## Calculated band gaps for crystals that contain oxygen

Here we look at 10 crystals that contain oxygen. Their band gaps were calculated with revTPSS, using VASP 6.6.1, and are given in the table. We did not relax the structures in this step. They had already been relaxed with PBE. We did not need any calculation for the mean atomic mass, because it comes straight from the formula.

<table>
<tr><th>crystal</th><th>band gap (eV)</th><th>mean atomic mass (u)</th></tr>
<tr><td>VWO4 (Cmmm)</td><td>0.000</td><td>50</td></tr>
<tr><td>Si3SnO8 (P2/m)</td><td>2.905</td><td>28</td></tr>
<tr><td>TiVO4 (I-4m2)</td><td>0.000</td><td>27</td></tr>
<tr><td>TaNO (P2_1/c)</td><td>1.902</td><td>70</td></tr>
<tr><td>SrTi2PbO6 (P4/mmm)</td><td>1.947</td><td>49</td></tr>
<tr><td>Sr2TiNbO6 (P4/mmm)</td><td>0.000</td><td>41</td></tr>
<tr><td>Mg2ZrGeO6 (R3)</td><td>3.931</td><td>31</td></tr>
<tr><td>HfSnO4 (Cmmm)</td><td>2.254</td><td>60</td></tr>
<tr><td>BaPbSO (R3m)</td><td>1.948</td><td>98</td></tr>
<tr><td>VAlO4 (I-4m2)</td><td>0.599</td><td>24</td></tr>
</table>

We split the table into the 3 crystals that contain vanadium and the others. The mean band gap is 0.200 eV for the first group and 2.127 eV for the second. Comparing the mean atomic mass with the band gap does not show a clear pattern for these crystals.